**Crystals that contain copper: calculated mean nearest-neighbour distance and minimum direct gap**

In the table below are the mean nearest-neighbour distance and minimum direct gap of 14 crystals that contain copper. These values were not taken from elsewhere but calculated by us with PBE+D3(BJ) in the unnamed plane-wave code. Unlike the other columns, the mean atomic mass was not calculated but taken from the formula of each crystal.

```
crystal           mean nearest-neighbour distance (Å)  mean atomic mass (u)  minimum direct gap (eV)
KCuH2O2 (C2)                                     1.40                  22.8                      2.4
Cu2WP2Cl2 (Fmm2)                                 2.27                  63.4                      0.9
AlCuS2 (R-3m)                                    2.20                  38.7                      2.0
ScCuCl4 (P2/m)                                   2.48                  41.7                      0.5
AlCuO2 (R-3m)                                    1.88                  30.6                      2.6
LuCuCl2F2 (P4mm)                                 2.30                  57.9                      1.8
Cu2WS4 (P-42m)                                   2.26                  62.7                      1.7
AlCuCl4 (P2/m)                                   2.35                  38.7                      1.9
InCuCl4 (P2/m)                                   2.53                  53.4                      0.5
CuHClF (R3m)                                     1.55                  29.8                      1.1
YCuCl2F2 (P4mm)                                  2.30                  43.6                      1.8
YCuCl4 (P2/m)                                    2.58                  49.0                      1.2
InCuBr4 (P2/m)                                   2.67                  83.0                      0.4
GaCuCl4 (P2/m)                                   2.40                  45.8                      0.7
```

Of all the entries, AlCuO2 shows the largest minimum direct gap, namely 2.6 eV, and InCuBr4 the smallest, namely 0.4 eV. Looking across the table, the minimum direct gap and the mean nearest-neighbour distance mostly move in opposite directions, so that a larger minimum direct gap usually comes with a smaller mean nearest-neighbour distance. This tendency does not hold everywhere. AlCuCl4 has a larger minimum direct gap than CuHClF (1.9 eV against 1.1 eV), yet its mean nearest-neighbour distance of 2.35 Å is larger than the 1.55 Å of CuHClF. With a minimum direct gap of 1.2 eV against 0.7 eV for GaCuCl4, YCuCl4 too has the larger minimum direct gap of its pair, and yet its mean nearest-neighbour distance, at 2.58 Å, is larger than the 2.40 Å found for GaCuCl4. The mean minimum direct gap of the 3 crystals that contain aluminium is 2.2 eV. The crystals that remain have a mean minimum direct gap of 1.2 eV.